# Formation energy and maximum atomic spin moment of crystals of space group P2/c that contain oxygen

The following table collects the formation energy and maximum atomic spin moment for 9 crystals of space group P2/c that contain oxygen. Every entry comes from a calculation with PBE+U in VASP 6.6.1.

| crystal | formation energy (eV/atom) | max. spin moment of an atom (μB) |
|---|---|---|
| FeNiCu2O4 | -1.17 | 4.2 |
| CrNiCu2O4 | -1.40 | 2.9 |
| Mn3CoCu2O8 | -1.56 | 3.9 |
| FeAgMo2O8 | -1.75 | 4.3 |
| V3Ag2BiO8 | -1.82 | 1.9 |
| Li2MnCoO4 | -1.95 | 3.1 |
| Ca2VNi3O8 | -2.09 | 1.7 |
| RbV2SbO7 | -2.23 | 1.1 |
| YVW2O8 | -2.62 | 2.0 |

As a rule, maximum atomic spin moment and formation energy move together in this table. A larger maximum atomic spin moment tends to come with a higher formation energy, though not in every case. Compare FeAgMo2O8 and CrNiCu2O4. FeAgMo2O8 has the larger maximum atomic spin moment, 4.3 μB against 2.9 μB. But its formation energy, -1.75 eV/atom, is lower than the -1.40 eV/atom of CrNiCu2O4. Of all the crystals listed, FeAgMo2O8 has the largest maximum atomic spin moment, 4.3 μB, while RbV2SbO7 has the smallest, 1.1 μB.